Table of bulk modulus, Debye temperature and density for crystals that contain indium

This table holds calculated values, not measured ones: the bulk modulus, Debye temperature and density of 13 crystals that contain indium, obtained with MACE-MPA-0+D3(BJ) in MACE.

| crystal | structure | bulk modulus (GPa) | elastic Debye temperature (K) | density (g/cm³) |
|---|---|---|---|---|
| AlGa3InN5 | P2/m | 218.1 | 626 | 7.1 |
| Ga2In2Bi3As | R3m | 48.6 | 154 | 6.9 |
| AlIn3O6 | R3 | 174.4 | 504 | 6.6 |
| Al2GaInCu4O8 | P2/m | 152.9 | 466 | 5.7 |
| InAgSe2 | P-4m2 | 47.1 | 136 | 5.7 |
| In3As2P | Cmc2_1 | 62.7 | 240 | 5.3 |
| AlGaInSb3 | P3m1 | 51.6 | 219 | 5.2 |
| AlGaIn3As5 | R3m | 61.4 | 237 | 5.2 |
| Sc4AlInN6 | C2/m | 218.6 | 792 | 5.1 |
| Sc2AlInO6 | R3 | 180.8 | 626 | 4.9 |
| In2CdSeS3 | P1 | 36.7 | 218 | 4.7 |
| LiInS2 | R-3m | 66.0 | 395 | 4.3 |
| Al2Ga2InP5 | Pm | 87.2 | 399 | 3.6 |

There is no clear tendency linking the densities and the Debye temperatures of these crystals. A similar density does not guarantee a similar Debye temperature. AlGaIn3As5 has 5.2 g/cm³ and Sc4AlInN6 has 5.1 g/cm³, but their Debye temperatures are 237 K and 792 K.